For each of 11 crystals that contain titanium, the table gives the volume per atom, effective electron mass and formation energy as calculated with LDA in VASP 6.6.1. The volumes calculated with LDA tend to be slightly smaller than measured, so the densities are slightly overestimated.

| crystal | structure | volume per atom (Å³) | electron mass (mₑ) | formation energy (eV/atom) |
|---|---|---|---|---|
| TiO2 | fluorite | 8.9 | 0.6 | -3.24 |
| TiSiO4 | Cmmm | 8.9 | 0.8 | -3.26 |
| ZrHf4TiSi2O16 | P-4m2 | 11.4 | 2.1 | -3.59 |
| Ba2LiLaTi4O12 | I4/mmm | 11.7 | 0.6 | -3.48 |
| MgTiBi2O6 | R3 | 12.0 | 0.9 | -2.46 |
| BaTiO3 | cubic perovskite | 12.2 | 0.5 | -3.53 |
| Mg2TiSn3O10 | Cm | 12.4 | 0.5 | -2.53 |
| ZrTi2Pb3O9 | P4/mmm | 12.5 | 0.7 | -2.69 |
| BaSrTiSnO6 | Pmm2 | 12.7 | 0.6 | -3.08 |
| ZrTiC2 | P6_3mc | 13.7 | 0.3 | -0.29 |
| Ba2TiPbO6 | P4/mmm | 14.0 | 0.2 | -2.75 |

The effective electron mass and the volume per atom tend to move in opposite directions in this set. Against this trend, MgTiBi2O6 has a volume per atom of 12.0 Å³, which is larger than the 8.9 Å³ of TiO2, although its effective electron mass of 0.9 mₑ is larger than the 0.6 mₑ of TiO2.